# Calculated formation energy, minimum direct gap, volume per atom and density of crystals of space group I-4m2

The formation energy, minimum direct gap, volume per atom and density of 12 crystals of space group I-4m2 were obtained from PBEsol calculations performed with Quantum ESPRESSO and are collected in the table.

```
crystal,formation energy (eV/atom),minimum direct gap (eV),volume per atom (Å³),density (g/cm³)
Si9Ge,0.00,0.41,20.3,2.667
Be5SeS4,-1.04,2.80,14.7,2.852
Si5Ge,0.01,0.49,20.4,2.888
MgZn2S3,-1.01,2.40,20.2,3.440
Mg5Te3Se2,-0.96,1.98,30.3,3.632
Al4GaAs3N2,-0.41,0.98,17.2,4.165
Mg2ZnTe3,-0.66,1.76,31.5,4.368
MgZn2O3,-1.86,1.40,11.8,4.759
Zn4CdSe3S2,-0.68,1.18,22.0,5.085
MgCd4Te3Se2,-0.56,0.68,31.3,5.382
YSc2GaN4,-1.43,0.54,11.7,5.396
Cu2AgI3,-0.30,1.02,28.3,6.016
```

For the crystals listed, the density does not follow the formation energy in any evident way. Of all entries, Cu2AgI3 has the highest density and Si9Ge the lowest, with 6.016 g/cm³ and 2.667 g/cm³ respectively.